# Films with (111) faces: density of states near the Fermi level, work function and net spin moment per atom

For 8 films with (111) faces, I give the density of states near the Fermi level, work function and net spin moment per atom below. These are calculated values, obtained with revPBE as implemented in SIESTA. Before these calculations, all structures were relaxed with PBEsol.

\begin{tabular}{lrrrrr}
\hline
crystal & crystal structure & film & DOS within 0.2 eV of the Fermi level (states/eV per atom) & work function (eV) & net moment per atom (μB) \\
\hline
K2MoCl6(111) & Fm-3m & 16.8 Å & 0.61 & 5.0 & 0.2 \\
Fe2Co3Ni3(111) & – & 8 Å, Co at the surface & 0.93 & 4.6 & 1.6 \\
Fe3Ni(111) & Cu3Au type & 6.1 Å & 1.07 & 4.6 & 2.2 \\
Co(111) & fcc & 12.0 Å & 0.90 & 4.6 & 1.7 \\
Fe3Pt(111) & Cu3Au type & 6.4 Å & 1.22 & 4.6 & 2.3 \\
FeNi3(111) & – & 8 Å, Ni at the surface & 0.78 & 4.6 & 1.2 \\
Mn6Fe9Pt5(111) & – & 11 Å, Mn at the surface & 1.08 & 4.4 & 2.4 \\
VNi2Si3(111) & – & 12 Å, V at the surface & 0.58 & 3.2 & 0.2 \\
\hline
\end{tabular}

- Fe3Pt(111) has the highest density of states near the Fermi level here (1.22 states/eV per atom), while VNi2Si3(111) has the lowest (0.58 states/eV per atom).
- The net spin moment per atom and the density of states near the Fermi level tend to rise together in this table.
- Compare Co(111) with Fe2Co3Ni3(111): Co(111) has the larger net spin moment per atom (1.7 μB versus 1.6 μB), but a density of states near the Fermi level (0.90 states/eV per atom) that is lower than that of Fe2Co3Ni3(111) (0.93 states/eV per atom).
- Averaged over the 5 crystals that contain iron, the density of states near the Fermi level is 1.02 states/eV per atom, against 0.70 states/eV per atom for the rest.